Lattice parameter a and band gap for a set of crystals of space group Fd-3m that contain nitrogen

The lattice parameter a and band gap in this table were calculated for 8 crystals of space group Fd-3m that contain nitrogen with r2SCAN. The calculations were run in the unnamed plane-wave code.

\begin{tabular}{lrr}
\hline
crystal & a (Å) & band gap (eV) \\
\hline
Sr2NF & 10.64 & 1.7 \\
Ni3N4 & 7.91 & 0.0 \\
Si3N4 & 7.73 & 4.0 \\
Sn3N4 & 9.04 & 0.9 \\
Zr3N4 & 9.14 & 1.0 \\
ScInN2 & 9.16 & 2.1 \\
Hf3N4 & 9.04 & 1.3 \\
Ge3N4 & 8.22 & 2.7 \\
\hline
\end{tabular}

The lattice parameter a is largest for Sr2NF and smallest for Si3N4, with values of 10.64 Å and 7.73 Å. The band gap does not follow the lattice parameter a in any clear way here. Moving one element down its group gives the series Si3N4 7.73 Å, Ge3N4 8.22 Å, Sn3N4 9.04 Å, and along it the lattice parameter a grows with each step.